Survey of maximum gap near the Fermi level, outward shift of the neighbours and maximum shift of a host atom in sulfur vacancies

Here are 11 sulfur vacancies with their maximum gap near the Fermi level, outward shift of the neighbours and maximum shift of a host atom. Every value was computed with GFN1-xTB, and the runs were done in tblite.

<table>
<tr><th>crystal</th><th>crystal structure</th><th>defect</th><th>max. gap near the Fermi level (eV)</th><th>mean outward shift of neighbours (Å)</th><th>max. shift of a host atom (Å)</th></tr>
<tr><td>WS2</td><td>P6_3/mmc</td><td>S vacancy, +2% biaxial strain in the (0001) plane, cell of 23 atoms</td><td>0.2</td><td>-0.1</td><td>0.072</td></tr>
<tr><td>W3MoS8</td><td>Imm2</td><td>S vacancy (site 1 of 4), cell of 23 atoms</td><td>0.3</td><td>-0.1</td><td>0.075</td></tr>
<tr><td>W3Se2S4</td><td>P3m1</td><td>S vacancy (site 1 of 4), cell of 35 atoms</td><td>0.3</td><td>-0.1</td><td>0.073</td></tr>
<tr><td>W4SeS7</td><td>Cm</td><td>S vacancy (site 5 of 7), cell of 23 atoms</td><td>0.3</td><td>-0.1</td><td>0.077</td></tr>
<tr><td>W2Mo2Se5S3</td><td>Pm</td><td>S vacancy (site 1 of 3), cell of 23 atoms</td><td>0.5</td><td>-0.1</td><td>0.196</td></tr>
<tr><td>W2Mo2SeS7</td><td>Pm</td><td>S vacancy (site 3 of 7), cell of 23 atoms</td><td>0.5</td><td>-0.1</td><td>0.135</td></tr>
<tr><td>MoS2</td><td>P6_3/mmc</td><td>S vacancy, +1.5% biaxial strain in the (0001) plane, cell of 23 atoms</td><td>0.6</td><td>-0.1</td><td>0.151</td></tr>
<tr><td>WMoSeS3</td><td>P3m1</td><td>S vacancy (site 2 of 6), cell of 35 atoms</td><td>0.7</td><td>-0.1</td><td>0.137</td></tr>
<tr><td>WMoS4</td><td>Pm</td><td>S vacancy (site 2 of 4), cell of 35 atoms</td><td>0.9</td><td>-0.1</td><td>0.171</td></tr>
<tr><td>W2MoS6</td><td>–</td><td>S vacancy (next to 2 Mo and 1 W), sheet, cell of 26 atoms</td><td>1.1</td><td>-0.1</td><td>0.165</td></tr>
<tr><td>W2MoSeS5</td><td>–</td><td>S vacancy (site 3 of 5), sheet, cell of 26 atoms</td><td>1.1</td><td>-0.1</td><td>0.168</td></tr>
</table>

The maximum gap near the Fermi level and the maximum shift of a host atom follow each other fairly well. A larger maximum gap near the Fermi level usually means a larger maximum shift of a host atom. Not every crystal fits, though. The S vacancy in W2MoS6 has a maximum gap near the Fermi level of 1.1 eV against 0.5 eV for the S vacancy in W2Mo2Se5S3, but its maximum shift of a host atom, at 0.165 Å, is smaller than the 0.196 Å of the S vacancy in W2Mo2Se5S3.